The maximum zone-centre phonon frequency without LO shift and band gap given here for 12 crystals that contain cadmium were obtained by calculation, using HSE06 as implemented in the unnamed code. The mean atomic mass depends only on the formula and is listed for reference, not as a calculated result.

| crystal | structure | mean atomic mass (u) | max. phonon at Γ, no LO shift (cm⁻¹) | band gap (eV) |
|---|---|---|---|---|
| Cd2Sn2AsP3 | C2 | 78.76 | 345.04 | 0.92 |
| Cd3HgO4 | Pm-3m | 75.23 | 378.77 | 0.00 |
| Cd2Pt | antifluorite | 139.97 | 131.23 | 0.00 |
| ZnCdO2 | P4/mmm | 52.45 | 487.64 | 0.91 |
| Cd2Si2AsP3 | C2 | 56.10 | 486.97 | 1.92 |
| CdTe | zinc blende | 120.00 | 136.22 | 1.50 |
| CdSnAsP | R3m | 84.25 | 336.33 | 0.00 |
| CdCu2SiSe2S2 | Fmm2 | 61.21 | 479.64 | 1.89 |
| Cd2SnO4 | Pbam | 58.22 | 624.08 | 2.09 |
| CdCu2SiTe4 | Aem2 | 97.25 | 365.29 | 0.00 |
| AlCd2AuSe4 | I-42m | 95.58 | 344.35 | 1.20 |
| CdSnPb2Se4 | R3m | 120.18 | 161.31 | 0.66 |

- The mean atomic mass and the maximum zone-centre phonon frequency without LO shift tend to run in opposite directions here: a higher mean atomic mass usually comes with a lower maximum zone-centre phonon frequency without LO shift.
- CdCu2SiTe4 and CdSnAsP go against this tendency. The mean atomic mass of CdCu2SiTe4 (97.25 u) is higher than that of CdSnAsP (84.25 u), yet its maximum zone-centre phonon frequency without LO shift (365.29 cm⁻¹) is higher than the maximum zone-centre phonon frequency without LO shift of CdSnAsP (336.33 cm⁻¹).
- The maximum zone-centre phonon frequency without LO shift ranges from 131.23 cm⁻¹ for Cd2Pt to 624.08 cm⁻¹ for Cd2SnO4.